## Mean nearest-neighbour distance, maximum atomic spin moment and density of states near the Fermi level in films that contain zinc from calculations

I calculated the mean nearest-neighbour distance, maximum atomic spin moment and density of states near the Fermi level of 12 films that contain zinc with PBEsol. The program used was GPAW 26.7.0. The results are collected in the table.

| crystal | crystal structure | film | mean nearest-neighbour distance (Å) | max. spin moment of an atom (μB) | DOS within 0.2 eV of the Fermi level (states/eV per atom) |
|---|---|---|---|---|---|
| Mn3Zn2Te5(110) | – | 10 Å, Zn at the surface | 2.76 | 3.8 | 0.5 |
| Ti2ZnAl(110) | – | 9 Å, Al at the surface | 2.70 | 0.2 | 1.0 |
| HfTiZn(001) | – | 11 Å, Hf at the surface | 2.77 | 0.1 | 0.8 |
| Mg2ZnFeO4(110) | – | 8 Å, Fe at the surface | 2.11 | 3.4 | 0.4 |
| ZnCrTe2(11-20) | R-3m | 5.9 Å | 2.73 | 3.5 | 0.5 |
| MgMn2ZnGe2(100) | – | 8 Å, Zn at the surface | 2.51 | 3.0 | 0.5 |
| MnZnO2(11-20) | P-6m2 | 7.1 Å | 2.00 | 4.3 | 0.1 |
| MnZn2Au(110) | P4/mmm | 7.8 Å | 2.63 | 3.4 | 0.6 |
| Mn2ZnAl(110) | P4/mmm | 3.8 Å | 2.56 | 3.2 | 1.1 |
| Ti6Zn2HgSn3(110) | – | 7 Å, Zn at the surface | 2.79 | 0.5 | 1.0 |
| ZnAlGa2Co4(110) | – | 8 Å, Zn at the surface | 2.42 | 0.3 | 0.9 |
| MnZnSe2(10-10) | P-3m1 | 6.5 Å | 2.60 | 4.0 | 0.3 |

Among these crystals, the maximum atomic spin moment is largest for MnZnO2(11-20), with 4.3 μB. It is smallest for HfTiZn(001), with 0.1 μB. When the maximum atomic spin moment is larger, the density of states near the Fermi level is usually lower. One exception can be seen when Mn2ZnAl(110) is compared with HfTiZn(001). Mn2ZnAl(110) has the larger maximum atomic spin moment, 3.2 μB against 0.1 μB. But its density of states near the Fermi level is higher, 1.1 states/eV per atom against 0.8 states/eV per atom. I split the table into two groups. The 3 crystals that contain titanium have a mean maximum atomic spin moment of 0.3 μB. For the rest, the mean is 3.2 μB.